For 8 crystals of space group Pm that contain oxygen, PET-OMat-S calculations in UPET yield the volume per atom and density shown in the table. The mean atomic mass does not come from the calculations. It follows directly from the formula.

```
crystal	volume per atom (Å³)	mean atomic mass (u)	density (g/cm³)
ZnGa2In2CuO8	12.10	44.71	6.1
NbCr3O8	11.77	31.41	4.4
Ta2NbAsO10	13.75	49.27	6.0
TaVO5	12.99	44.56	5.7
Mg2ZnCdO4	13.38	36.30	4.5
Cr3TeO8	11.84	34.30	4.8
WSnO5	14.22	54.65	6.4
Ta2NbBiO10	15.07	58.84	6.5
```

The volume per atom ranges from 11.77 Å³ for NbCr3O8 up to 15.07 Å³ for Ta2NbBiO10. In general, where the mean atomic mass is higher, the volume per atom is larger too.

ZnGa2In2CuO8 and Mg2ZnCdO4 go the other way. ZnGa2In2CuO8 has the higher mean atomic mass, 44.71 u against 36.30 u, and still its volume per atom is smaller, 12.10 Å³ against 13.38 Å³. The mean volume per atom is 13.94 Å³ over the 3 crystals that contain tantalum and 12.66 Å³ over the others.